The table lists density and formation energy for 13 crystals that contain aluminium, calculated with PBE in VASP 6.6.1.

| crystal | structure | density (g/cm³) | formation energy (eV/atom) |
|---|---|---|---|
| LiAlSi2O6 | C2/c | 3.07 | -2.7891 |
| Al2WSnO8 | Cm | 5.49 | -2.2898 |
| AlAgO2 | R3m | 6.24 | -1.8903 |
| EuZnAlP2 | P2_1/m | 5.12 | -0.7111 |
| Al5GaP6 | Pmm2 | 2.59 | -0.5944 |
| Al2Ga3As4P | Cm | 4.27 | -0.4153 |
| Zn3AlPt3Ge | Amm2 | 12.05 | -0.3930 |
| Al2Ni7Ge2 | P-6m2 | 7.40 | -0.3718 |
| AlGaIn2AsP3 | Pmm2 | 4.24 | -0.3374 |
| Al2Ga2As3N | Pm | 4.42 | -0.2667 |
| Al3NiW | I4mm | 7.54 | -0.1651 |
| Mg14AlBi | P-6m2 | 2.61 | -0.0091 |
| Al2Sn | antifluorite | 3.81 | 0.3117 |

The density is highest for Zn3AlPt3Ge at 12.05 g/cm³ and lowest for Al5GaP6 at 2.59 g/cm³. The density and the formation energy do not follow each other in any clear way here.